### Table of minimum direct gaps for crystals that contain nitrogen

The minimum direct gaps of 13 crystals that contain nitrogen are tabulated below. I obtained them from calculations with TPSS, carried out in Quantum ESPRESSO. Before these calculations, all structures had been relaxed with r2SCAN. The mean atomic mass in the table is not a calculated result. It follows directly from the chemical formula.

```
crystal     structure  mean atomic mass (u)  minimum direct gap (eV)
Y2ScAlN4         P2/m                  38.2                     0.31
Al3BP2N2        P-4m2                  22.7                     0.53
YScAlN3            Pm                  33.8                     0.66
ScAlN2         P4/mmm                  25.0                     0.80
LaHfNO2          Pmma                  72.7                     1.31
RbTiCuN2        P-4m2                  45.0                     1.31
YScAlN3          P3m1                  33.8                     1.54
YAlN2            C2/m                  36.0                     1.64
CuCN             P6mm                  29.9                     1.65
TiSiN2O            Cc                  24.0                     2.67
Zr3Hf3N4O6         Cm                  60.1                     3.13
Hf3N2O3          Cmcm                  76.4                     3.57
AlB5N6           P3m1                  13.8                     4.91
```

Of all entries, AlB5N6 shows the largest minimum direct gap (4.91 eV), while Y2ScAlN4 shows the smallest minimum direct gap (0.31 eV). Knowing the mean atomic mass of a crystal in this set tells me little about its minimum direct gap. Taking only the 4 crystals that contain scandium, I get a mean minimum direct gap of 0.83 eV, compared with 2.30 eV for all other entries.